The minimum direct gap and electron affinity of 15 films that contain cadmium were computed in GPAW 26.7.0 at the HSE06@PBE level and are listed here. All calculations use structures previously relaxed with LDA.

```
crystal,crystal structure,film,minimum direct gap (eV),electron affinity (eV)
CdO(10-10),–,"12 Å, Cd at the surface",1.049,5.59
MgCd3O4(10-10),–,"12 Å, Mg at the surface",1.575,4.68
CdTe(10-10),wurtzite,3.9 Å,2.544,3.13
Zn2CdHg2Te5(010),Cm,4.4 Å,2.553,3.00
ZnCd2SeS2(010),Cm,8.0 Å,2.788,3.70
Cd2SeS(100),Pmn2_1,6.3 Å,2.807,3.69
MgCdTe2(11-20),P3m1,9.1 Å,2.896,3.17
MgCdO2(001),–,"8 Å, Cd at the surface",3.130,2.42
Zn2CdSe3(11-20),P3m1,4.0 Å,3.187,3.18
ZnCd2Sn3O9(0001),–,"15 Å, Zn at the surface",3.219,5.00
SrCd2Sn3O9(0001),–,"15 Å, Sr at the surface",3.227,1.13
MgCd2Sn3O9(0001),–,"15 Å, Mg at the surface",3.304,4.05
ZnCdSe2(11-20),P3m1,4.1 Å,3.369,3.20
MgCdS2(11-20),P3m1,8.1 Å,3.599,3.41
CdF2(110),fluorite,9.4 Å,5.306,3.77
```

In this table, the minimum direct gap and the electron affinity show no clear relation.